The table collects the calculated bulk modulus, shear modulus and elastic constant C33 of 8 crystals that contain zirconium, obtained with PET-OMat-S as implemented in UPET.

| crystal | structure | bulk modulus (GPa) | shear modulus (GPa) | C33 (GPa) |
|---|---|---|---|---|
| ZrCdSeO2 | P4/mmm | 90.17 | 44 | 97.5 |
| Zr2Co2BiSb | R3m | 117.46 | 75 | 204.3 |
| Zr6AlSiC4 | P-6m2 | 149.85 | 102 | 274.2 |
| ZrNi6Si4 | P-6m2 | 183.29 | 78 | 281.9 |
| ZrVWC2 | R3m | 219.66 | 116 | 392.5 |
| ZrNb4AlN6 | P3m1 | 263.38 | 113 | 397.0 |
| ZrTaNb2N4 | P4mm | 281.39 | 104 | 458.6 |
| ZrTa6C7 | R-3m | 295.20 | 182 | 488.2 |

Ordering the table by bulk modulus reproduces the order by elastic constant C33 exactly. The highest elastic constant C33 in the table is found for ZrTa6C7 (488.2 GPa), and the lowest elastic constant C33 for ZrCdSeO2 (97.5 GPa).